Films with (110) faces: calculated minimum direct gap, electron affinity and ionisation energy

I calculated the minimum direct gap, electron affinity and ionisation energy of 10 films with (110) faces with PW91, using GPAW, and collect the results in the table below. For the geometries, I used structures relaxed beforehand with a different method, PBEsol.

<table>
<tr><th>crystal</th><th>crystal structure</th><th>film</th><th>minimum direct gap (eV)</th><th>electron affinity (eV)</th><th>ionisation energy (eV)</th></tr>
<tr><td>HfTiO4(110)</td><td>I4_1md</td><td>9.4 Å</td><td>2.9</td><td>4.805</td><td>7.673</td></tr>
<tr><td>TaGaO4(110)</td><td>I4_1/amd</td><td>9.1 Å</td><td>3.4</td><td>4.214</td><td>7.649</td></tr>
<tr><td>BiVO4(110)</td><td>I4_1/amd</td><td>10.3 Å</td><td>2.4</td><td>5.242</td><td>7.610</td></tr>
<tr><td>CdS(110)</td><td>zinc blende</td><td>4.2 Å</td><td>2.1</td><td>3.918</td><td>5.978</td></tr>
<tr><td>BaPbTe2(110)</td><td>–</td><td>10 Å, Pb at the surface</td><td>1.0</td><td>4.456</td><td>5.309</td></tr>
<tr><td>InAlSb2(110)</td><td>I-42d</td><td>9.0 Å</td><td>1.2</td><td>3.972</td><td>4.775</td></tr>
<tr><td>BaSrTe2(110)</td><td>–</td><td>10 Å, Sr at the surface</td><td>1.9</td><td>2.732</td><td>4.371</td></tr>
<tr><td>ScAlGaN3(110)</td><td>I4mm</td><td>6.5 Å</td><td>1.5</td><td>2.759</td><td>4.252</td></tr>
<tr><td>In2BiP(110)</td><td>–</td><td>8 Å, Bi at the surface</td><td>0.2</td><td>3.470</td><td>3.619</td></tr>
<tr><td>BaSrO2(110)</td><td>P4/mmm</td><td>10.7 Å</td><td>1.9</td><td>1.160</td><td>3.058</td></tr>
</table>

I observe a general tendency for the minimum direct gap to be larger in crystals whose ionisation energy is higher, with some exceptions. I find a departure from this tendency in BaPbTe2(110) and BaSrO2(110). The ionisation energy is 5.309 eV for BaPbTe2(110) and 3.058 eV for BaSrO2(110), so it is higher for BaPbTe2(110), yet the minimum direct gap of BaPbTe2(110), 1.0 eV, is smaller than the 1.9 eV of BaSrO2(110). The calculated minimum direct gap is smallest for In2BiP(110), with 0.2 eV, and largest for TaGaO4(110), with 3.4 eV.